**The elastic constant C12, maximum zone-centre phonon frequency without LO shift and elastic constant C13 of crystals that contain copper**

The table lists the elastic constant C12, maximum zone-centre phonon frequency without LO shift and elastic constant C13 of 8 crystals that contain copper. The values were calculated with MEAM in LAMMPS 22 Jul 2025.

| crystal | structure | C12 (GPa) | max. phonon at Γ, no LO shift (cm⁻¹) | C13 (GPa) |
|---|---|---|---|---|
| Co2Cu | I4/mcm | 197.72 | 361.0 | 125.59 |
| Co2Cu | P-3m1 | 146.78 | 246.3 | 137.38 |
| Co2Cu | CdI2 type | 146.78 | 246.3 | 137.36 |
| Co3Cu4 | R-3m | 139.64 | 230.9 | 135.78 |
| Cu4Pt | R-3m | 139.01 | 210.3 | 118.53 |
| CoCu2 | P-3m1 | 130.78 | 217.4 | 121.88 |
| Cu4Pd | I4/m | 118.44 | 209.5 | 138.86 |
| CuAg | R-3m | 87.20 | 211.7 | 111.24 |

- The elastic constant C12 and the maximum zone-centre phonon frequency without LO shift tend to rise together. A higher elastic constant C12 usually goes with a higher maximum zone-centre phonon frequency without LO shift.
- The tendency does not hold for Cu4Pt and CoCu2. The elastic constant C12 of Cu4Pt is higher: 139.01 GPa against 130.78 GPa. But its maximum zone-centre phonon frequency without LO shift is lower: 210.3 cm⁻¹ against 217.4 cm⁻¹.
- The 5 crystals that contain cobalt have a mean elastic constant C12 of 152.34 GPa. The others have a mean of 114.88 GPa.